This table holds density and minimum direct gap for 14 crystals that contain sodium, all calculated in VASP at the PBEsol level.

| crystal | density (g/cm³) | minimum direct gap (eV) |
|---|---|---|
| Na4SeS (P4/mmm) | 2.31 | 2.16 |
| NaHO (Pbcm) | 2.33 | 3.40 |
| Na5Br2Cl3 (C2/m) | 2.69 | 4.48 |
| KNa2InF6 (Fm-3m) | 2.86 | 4.68 |
| Na2CaZnF6 (P4/mmm) | 2.96 | 4.68 |
| CsNa2CuS2 (P4mm) | 3.07 | 0.59 |
| NaGaSnS4 (I-4) | 3.17 | 2.42 |
| NaCuO (I4/mmm) | 3.79 | 1.42 |
| Cs2NaLuCl6 (Fm-3m) | 3.80 | 5.36 |
| NaAg2PS4 (I-42m) | 3.81 | 1.96 |
| NaCu2SbS4 (I-42m) | 3.90 | 0.25 |
| NaReO4 (I4_1/amd) | 4.54 | 3.95 |
| KNaNb2O6 (R3) | 4.54 | 2.19 |
| NaLaSe2 (R-3m) | 4.80 | 2.57 |

No clear link between density and minimum direct gap appears in these data.